Listed here are 17 crystals of space group Imm2 together with their mean nearest-neighbour distance, minimum optical phonon frequency and formation energy, each obtained from a PET-OMat-S calculation in UPET.

| crystal | mean nearest-neighbour distance (Å) | min. optical phonon at Γ (cm⁻¹) | formation energy (eV/atom) |
|---|---|---|---|
| ZrHf2CN2 | 2.2736 | 126.07 | -1.583 |
| ZrTi2Nb2N5 | 2.1611 | -93.77 | -1.431 |
| HfTaNbN3 | 2.1972 | -87.51 | -1.263 |
| AlGa2N3 | 1.9231 | 173.53 | -0.825 |
| Al2GaAsN2 | 2.0261 | 137.78 | -0.699 |
| Ta2W2CN3 | 2.2056 | 135.87 | -0.667 |
| Pt7Si4 | 2.4472 | 32.47 | -0.558 |
| MgZnHgTe3 | 2.7660 | 28.36 | -0.491 |
| Cd2HgSe2S | 2.6160 | 28.34 | -0.467 |
| SnPb2Te2Se | 3.1245 | -29.53 | -0.415 |
| Ti3Al8Mo | 2.7129 | 101.87 | -0.370 |
| ZnCd2Hg2Te5 | 2.8204 | 22.56 | -0.333 |
| CdHg2S3 | 2.5795 | 28.15 | -0.295 |
| Ga5AsP3N | 2.2964 | 65.45 | -0.290 |
| GaIn2SbP2 | 2.5036 | 60.36 | -0.211 |
| In2AuSb3 | 2.7531 | 30.60 | -0.001 |
| Ge2Sn3Pb | 2.7462 | 27.87 | 0.104 |

The mean nearest-neighbour distance ranges from 1.9231 Å for AlGa2N3 to 3.1245 Å for SnPb2Te2Se. In general, the formation energy tends to be higher where the mean nearest-neighbour distance is larger, though not in every case.

Not every pair follows the pattern. For MgZnHgTe3 and Ga5AsP3N, the mean nearest-neighbour distances are 2.7660 Å and 2.2964 Å, so MgZnHgTe3 has the larger mean nearest-neighbour distance, yet the formation energies are -0.491 eV/atom and -0.290 eV/atom, and the formation energy of MgZnHgTe3 is the lower one. Although their mean nearest-neighbour distances are close (2.2736 Å for ZrHf2CN2, 2.2964 Å for Ga5AsP3N), the formation energies of ZrHf2CN2 and Ga5AsP3N differ clearly: -1.583 eV/atom against -0.290 eV/atom.

The phonon frequencies are listed in the table below. Imaginary frequencies are written as negative numbers, and any of them means that the structure is not stable in this form.